Crystals of space group Pc: lattice parameter b and maximum atomic spin moment

Below are lattice parameter b and maximum atomic spin moment of 9 crystals of space group Pc. All values were calculated with PBEsol in VASP 6.6.1.

| crystal | b (Å) | max. spin moment of an atom (μB) |
|---|---|---|
| Fe3CoB4 | 4.11 | 1.39 |
| TiVO4 | 4.56 | 0.92 |
| NbVO4 | 4.70 | 1.62 |
| ZrVO4 | 4.85 | 0.98 |
| TiNbO4 | 5.05 | 0.44 |
| CoNiRhRu | 5.24 | 1.73 |
| CoNi2PdPt | 5.25 | 1.83 |
| ZrVS4 | 6.14 | 1.10 |
| ZrVSe4 | 6.33 | 1.25 |

Maximum atomic spin moment ranges from 0.44 μB for TiNbO4 to 1.83 μB for CoNi2PdPt. The maximum atomic spin moment does not follow the lattice parameter b in any clear way here. ZrVO4 0.98 μB, ZrVS4 1.10 μB, ZrVSe4 1.25 μB: only one element changes, down the group, and the maximum atomic spin moment grows with each step. Mean maximum atomic spin moment: 1.65 μB for the 3 crystals that contain cobalt, 1.05 μB for the rest.